### Computed mean nearest-neighbour distance, lattice parameter c, Young's modulus and maximum zone-centre phonon frequency without LO shift for a set of crystals of the CdI2 type that contain tellurium

The table lists the mean nearest-neighbour distance, lattice parameter c, Young's modulus and maximum zone-centre phonon frequency without LO shift of 6 crystals of the CdI2 type that contain tellurium. All values were calculated with PBE+D3(BJ) in VASP.

```
crystal  mean nearest-neighbour distance (Å)  c (Å)  Young's modulus (GPa)  max. phonon at Γ, no LO shift (cm⁻¹)
PtTe2                                 2.7052  5.081                    107                                   170
NiTe2                                 2.5757  5.107                     90                                   222
PdTe2                                 2.7102  5.045                     83                                   183
TiTe2                                 2.7476  6.370                     68                                   283
ZrTe2                                 2.8874  6.541                     61                                   224
HfTe2                                 2.8699  6.559                     61                                   185
```

Crystals with a higher Young's modulus tend to have a smaller mean nearest-neighbour distance. PtTe2 runs against this tendency when compared with NiTe2. Its Young's modulus is higher, with 107 GPa as opposed to 90 GPa. Its mean nearest-neighbour distance, however, is larger, with 2.7052 Å as opposed to 2.5757 Å. Consider the series NiTe2 90 GPa, PdTe2 83 GPa, PtTe2 107 GPa, in which one element descends a group of the periodic table. The Young's modulus follows no single direction from member to member.